Computed density of states near the Fermi level, change in volume per atom and distance to the site's neighbours of point defects in crystals that contain carbon

Using VASP 6.6.1 with r2SCAN, we computed the density of states near the Fermi level, change in volume per atom and distance to the site's neighbours of 8 point defects in crystals that contain carbon. The results are listed in the table.

| crystal | crystal structure | defect | DOS within 0.4 eV of the Fermi level (states/eV per atom) | change in volume (%) | mean distance to neighbours (Å) |
|---|---|---|---|---|---|
| Zr2HfCN2 | P3m1 | 25% S | 0.331 | 7.810 | 2.668 |
| Zr2SnC | P6_3/mmc | 6.25% Sc | 0.362 | 0.071 | 2.325 |
| Si5GeC4 | I-4m2 | 12.5% P | 0.140 | 5.761 | 2.287 |
| TiNbC2 | R-3m | Zr-doped, cell of 28 atoms | 0.302 | 1.982 | 2.265 |
| SnC | R-3m | Li-doped, cell of 28 atoms | 0.149 | -0.387 | 2.252 |
| ZrHf3C4 | Pmmm | V-doped, cell of 32 atoms | 0.164 | -1.985 | 2.242 |
| Ti2CN | Cmmm | 12.5% Sn | 0.303 | 4.140 | 2.190 |
| Nb2CN | R-3m | 25% Ti | 0.332 | -2.775 | 2.179 |

The largest change in volume per atom in the table was found for Zr2HfCN2 with 25% S, at 7.810 %, while the smallest change in volume per atom was that of Nb2CN with 25% Ti, at -2.775 %. When the crystals were compared, those with a larger distance to the site's neighbours mostly also had a larger change in volume per atom. The trend was broken by Zr2SnC with 6.25% Sc and Ti2CN with 12.5% Sn: although the distance to the site's neighbours of Zr2SnC with 6.25% Sc (2.325 Å) was larger than that of Ti2CN with 12.5% Sn (2.190 Å), its change in volume per atom (0.071 %) was smaller than that of Ti2CN with 12.5% Sn (4.140 %).